Calculations with PBE in VASP supplied the outward shift of the neighbours, defect formation energy and maximum shift of a host atom shown for the 15 point defects in crystals that contain oxygen in this table.

| crystal | crystal structure | defect | mean outward shift of neighbours (Å) | defect formation energy (eV) | max. shift of a host atom (Å) |
|---|---|---|---|---|---|
| Zr2HfTiO8 | P-42m | Hf-on-Zr antisite, cell of 24 atoms | −0.014 | −0.27 | 0.0 |
| LaYAlGaO6 | R3 | Ga vacancy, cell of 39 atoms | 0.121 | 8.46 | 0.3 |
| TaNbO5 | Pm | O vacancy (site 1 of 5), cell of 27 atoms | 0.098 | 4.73 | 0.2 |
| AlCo2O4 | Imma | Co-on-Al antisite, cell of 28 atoms | 0.017 | 4.62 | 0.0 |
| Zr3HfO8 | Amm2 | O vacancy (site 3 of 6), cell of 23 atoms | −0.057 | 5.85 | 0.1 |
| W3MoO12 | Pmm2 | O vacancy (site 1 of 5), cell of 31 atoms | 0.433 | 3.05 | 0.4 |
| Mg2Cd3O5 | C2/m | Mg vacancy, cell of 29 atoms | 0.246 | 6.86 | 0.3 |
| AlInCdO4 | R3m | O vacancy (site 3 of 4), cell of 27 atoms | 0.194 | 5.21 | 0.3 |
| MgZn3O4 | Pm-3m | Mg-on-Zn antisite, cell of 32 atoms | −0.027 | −2.89 | 0.0 |
| NiO | R-3m | O vacancy, cell of 27 atoms | −0.114 | 1.12 | 0.1 |
| ZnFe2O4 | I4_1/amd | Fe-on-Zn antisite, cell of 28 atoms | −0.085 | 0.26 | 0.1 |
| ScGa3O6 | R3 | Ga-on-Sc antisite, cell of 40 atoms | −0.067 | 4.15 | 0.1 |
| Ga3PO7 | R3m | Ga vacancy, cell of 32 atoms | 0.065 | 9.54 | 0.2 |
| TaNbV2O10 | Pm | V vacancy (4-fold site), cell of 27 atoms | 0.292 | 12.81 | 1.0 |
| SrTi2PbO6 | Pmm2 | Ti vacancy, cell of 29 atoms | 0.275 | 13.15 | 1.0 |

- No crystal here exceeds the Ti vacancy in SrTi2PbO6 in defect formation energy, and none falls below the Mg-on-Zn antisite in MgZn3O4, whose value of −2.89 eV compares with 13.15 eV for the Ti vacancy in SrTi2PbO6.
- Crystals with a higher defect formation energy tend to have a larger maximum shift of a host atom as well, though the trend is not strict.
- Compare the O vacancy in Zr3HfO8 with the O vacancy in W3MoO12. The former has the higher defect formation energy, 5.85 eV against 3.05 eV, but its maximum shift of a host atom is smaller, 0.1 Å against 0.4 Å.
- The Co-on-Al antisite in AlCo2O4 and the Fe-on-Zn antisite in ZnFe2O4 likewise run against the tendency, since the Co-on-Al antisite in AlCo2O4 combines the higher defect formation energy of the two, 4.62 eV versus 0.26 eV, with a maximum shift of a host atom of 0.0 Å that is smaller than the 0.1 Å found for the Fe-on-Zn antisite in ZnFe2O4.

All defects are treated as neutral, with energies given for atoms exchanged with the pure elements.